## Point defects in crystals that contain hafnium: calculated substitution energy and maximum gap near the Fermi level

For 8 point defects in crystals that contain hafnium we calculated the substitution energy and maximum gap near the Fermi level with PBE, using VASP, and the results are collected in the table below.

```
crystal     crystal structure                      defect  substitution energy (eV)  max. gap near the Fermi level (eV)
ZrHfO4                   Cmmm  Sc-doped, cell of 24 atoms                     2.733                               3.658
Ba3Zr2HfO9             P4/mmm   K-doped, cell of 30 atoms                     3.977                               3.302
ZrHf3O8                  Pmm2  Cl-doped, cell of 24 atoms                     5.106                               3.687
HfTiNi2O6                  R3  Cr-doped, cell of 40 atoms                    -1.975                               1.066
HfTiPb2O6                P4mm  Sb-doped, cell of 40 atoms                     1.671                               2.248
ZrHfTi2O8                Imm2  Ta-doped, cell of 36 atoms                     0.813                               2.410
Li6Hf2O7                 C2/c   Y-doped, cell of 30 atoms                     3.372                               4.257
Li2HfWO6                   R3  Zn-doped, cell of 40 atoms                     2.772                               3.015
```

Across the table, the maximum gap near the Fermi level ranges from 1.066 eV for Cr-doped HfTiNi2O6 to 4.257 eV for Y-doped Li6Hf2O7. As a rule, though not in every case, the crystals with a higher substitution energy are also those with a larger maximum gap near the Fermi level.

K-doped Ba3Zr2HfO9 and Sc-doped ZrHfO4 go against this tendency: with a substitution energy of 3.977 eV, K-doped Ba3Zr2HfO9 exceeds Sc-doped ZrHfO4 (2.733 eV) in this respect, yet its maximum gap near the Fermi level, 3.302 eV, is smaller than that of Sc-doped ZrHfO4, 3.658 eV. The mean maximum gap near the Fermi level is 1.908 eV among the 3 crystals that contain titanium and 3.584 eV among those that do not. The defects are neutral, and their energies are for atoms exchanged with the pure elements.